**Table of lattice parameter c and density for crystals of space group P2_1/m that contain sulfur**

Calculated lattice parameter c and density of 7 crystals of space group P2_1/m that contain sulfur. Method r2SCAN+rVV10, program unnamed.

| crystal | c (Å) | density (g/cm³) |
|---|---|---|
| WMoTeS3 | 13.2532 | 6.91 |
| ReWTeS3 | 13.1833 | 8.24 |
| WSnTeS3 | 12.8250 | 6.26 |
| Ge2TeS | 11.5083 | 5.15 |
| Ge2SeS | 10.7303 | 4.76 |
| Sn3Se3S | 10.5823 | 5.67 |
| TiS3 | 8.8169 | 3.22 |

Of all entries, WMoTeS3 has the largest lattice parameter c and TiS3 the smallest lattice parameter c, with 13.2532 Å and 8.8169 Å. On the whole, the larger the lattice parameter c, the higher the density. For WMoTeS3 the lattice parameter c is larger than for ReWTeS3 (13.2532 Å, 13.1833 Å), but the density is lower (6.91 g/cm³, 8.24 g/cm³). Averaged over the 3 crystals that contain tungsten, lattice parameter c is 13.0872 Å. The remaining crystals average 10.4094 Å.